## Maximum atomic spin moment and gap between filled and empty levels of point defects in crystals that contain sulfur

The table lists maximum atomic spin moment and gap between filled and empty levels for 12 point defects in crystals that contain sulfur. All values were calculated with HSE06@PBE in GPAW. Structures come from an earlier relaxation with PBE.

```
crystal,crystal structure,defect,max. spin moment of an atom (μB),gap between filled and empty levels (eV)
MoSeS,–,"8.33% P, sheet",0.15,0.4
SnPS3,–,"Ga-doped, sheet, cell of 30 atoms",0.22,0.6
GeSnS2,–,"25% Al, sheet",0.15,0.7
Li4SiGeS6,Cm,"Mg-doped, cell of 36 atoms",0.15,0.8
Ga2SeS,–,"Se-on-Ga antisite (next to 1 Ga, 1 S and 2 Se), sheet, cell of 36 atoms",0.23,0.8
Ga4GeS8,C2/m,"As-doped, cell of 39 atoms",0.25,0.9
WS2,–,"W-on-S antisite, sheet, cell of 36 atoms",1.23,1.2
Mg4Te3S,P3m1,"H interstitial, cell of 33 atoms",0.16,1.2
NaLi2PS4,I-4,"As-doped, cell of 32 atoms",0.28,1.3
CsSbS2,P2_1/c,6.25% Cl,0.26,1.3
S,P3_221,"Bi-doped, cell of 27 atoms",0.26,1.4
LiGaS2,I-42d,"As-doped, cell of 32 atoms",0.29,1.4
```

The table shows a tendency: a larger maximum atomic spin moment goes mostly with a larger gap between filled and empty levels. Against the trend, the W-on-S antisite in WS2 has a larger maximum atomic spin moment than Bi-doped S, 1.23 μB against 0.26 μB, and a gap between filled and empty levels that is smaller, 1.2 eV against 1.4 eV.